**Results for crystals of space group I-42m: density of states near the Fermi level and lattice parameter c**

Each of the 6 crystals of space group I-42m in the table has been treated with PBE in the unnamed code, and the density of states near the Fermi level and lattice parameter c given there are the results of these calculations.

```
crystal,DOS within 0.2 eV of the Fermi level (states/eV per atom),c (Å)
AlFe6AsN2,0.615,7.763
SrNb2PbO6,0.330,8.169
SrRu2PbO6,0.487,8.066
Cu3SbSe4,0.380,11.405
AlFe6PN2,0.641,7.690
SrCaRu2O6,0.460,7.995
```

A higher density of states near the Fermi level generally goes along with a smaller lattice parameter c in this table. The tendency is not without exceptions. Thus SrRu2PbO6 has a higher density of states near the Fermi level than SrCaRu2O6 (0.487 states/eV per atom against 0.460 states/eV per atom), yet its lattice parameter c is larger: 8.066 Å compared with 7.995 Å. A mean density of states near the Fermi level of 0.426 states/eV per atom holds for the 3 crystals that contain oxygen, and one of 0.545 states/eV per atom for all other entries.